For 7 crystals of two elements, we calculated Drude plasma energy, product of resistivity and mean free path and formation energy with PBEsol as implemented in GPAW 26.7.0, and the results are collected below. The mean atomic mass in the table is not a calculated result: it follows directly from the chemical formula.

```
crystal	structure	Drude plasma energy (eV)	resistivity × mean free path (×10⁻¹⁶ Ω m²)	formation energy (eV/atom)	mean atomic mass (u)
AgMo3	Cu3Au type	6.7	7.41	0.37	98.9
Ta2Ge	CdI2 type	4.1	17.15	0.06	144.8
PtRh3	Cu3Au type	9.2	3.37	-0.01	126.0
Ta2Si	CdI2 type	4.5	14.74	-0.01	130.0
AuPd	R-3m	6.0	9.05	-0.04	151.7
NbIr	P4/mmm	7.9	5.70	-0.53	142.6
LuBi	rock salt	2.8	48.05	-0.76	192.0
```

For the formation energy, the extremes are AgMo3 (0.37 eV/atom) and LuBi (-0.76 eV/atom). On the whole, a crystal with a higher formation energy usually has a lower mean atomic mass. The tendency does not hold for Ta2Ge compared with PtRh3. Although the formation energy of Ta2Ge is higher, at 0.06 eV/atom against -0.01 eV/atom, its mean atomic mass of 144.8 u is higher than the 126.0 u of PtRh3.